Computed mean nearest-neighbour distance, elastic constant C44, shear modulus and bulk modulus of crystals that contain iron

Listed below are 12 crystals that contain iron. For each, the mean nearest-neighbour distance, elastic constant C44, shear modulus and bulk modulus were calculated with PET-OMat-S, using UPET.

```
crystal,structure,mean nearest-neighbour distance (Å),C44 (GPa),shear modulus (GPa),bulk modulus (GPa)
Fe11Ni,P-6m2,2.408,103.2,123.1,163
GaFeMo,I4mm,2.523,117.0,90.7,182
FeNi5,P-3m1,2.482,78.8,88.9,175
TaFeRu2,Heusler,2.674,105.0,87.8,226
Mg2FeNi4RhC2,I4/mmm,2.068,74.5,81.8,177
MnFe3Co10,P3m1,2.459,71.0,81.6,94
AlFe3,Fm-3m,2.480,124.8,48.3,130
Fe3Pd,Fm-3m,2.562,84.6,45.0,166
Fe6CuPt,P4/mmm,2.542,92.9,43.8,137
Ce4MnFe3Si4,P-4m2,2.530,7.2,28.0,80
Mg3Fe3As4,P-43m,2.449,26.1,26.9,60
Zn5FeTe6,P3m1,2.673,14.9,18.3,42
```

- Fe11Ni has the highest shear modulus, with 123.1 GPa. Zn5FeTe6 has the lowest, with 18.3 GPa.
- Crystals with a higher bulk modulus mostly have a higher shear modulus as well. This is a tendency, and exceptions occur.
- TaFeRu2 and Fe11Ni form an exception. The bulk modulus of TaFeRu2 is 226 GPa, against 163 GPa for Fe11Ni. The shear modulus of TaFeRu2 is 87.8 GPa, which is lower than the 123.1 GPa of Fe11Ni.
- Fe3Pd is a further exception. Its bulk modulus is higher than that of MnFe3Co10, at 166 GPa against 94 GPa. Its shear modulus is nevertheless lower, at 45.0 GPa against 81.6 GPa.